# Debye temperature and elastic constant C11 across a set of crystals of space group I4/mmm

Using MACE with MACE-MPA-0, the Debye temperature and elastic constant C11 were calculated for 11 crystals of space group I4/mmm, and the results are gathered in the table.

```
crystal     elastic Debye temperature (K)  C11 (GPa)
Ba3Au2O6                              240        126
CuPdSn                                233        128
BaBe2P2                               387        152
NbAs2                                 432        284
Mn5Fe3                                489        304
Li2Ta2CdO7                            447        317
Al3Ru4Mo                              531        439
Ti3Nb2N5                              676        448
TiNb2CN2                              558        476
ZrTa2N3                               449        508
Hf4TaC5                               588        595
```

There is a general trend for the Debye temperature to be higher where the elastic constant C11 is higher. Still, there are departures from the trend, such as ZrTa2N3 and Al3Ru4Mo. Here ZrTa2N3 has the higher elastic constant C11, at 508 GPa against 439 GPa, while its Debye temperature is lower, at 449 K against 531 K.

The highest Debye temperature in the table belongs to Ti3Nb2N5 (676 K), and the lowest to CuPdSn (233 K). The 3 crystals that contain nitrogen have a mean Debye temperature of 561 K, compared with 418 K for the rest.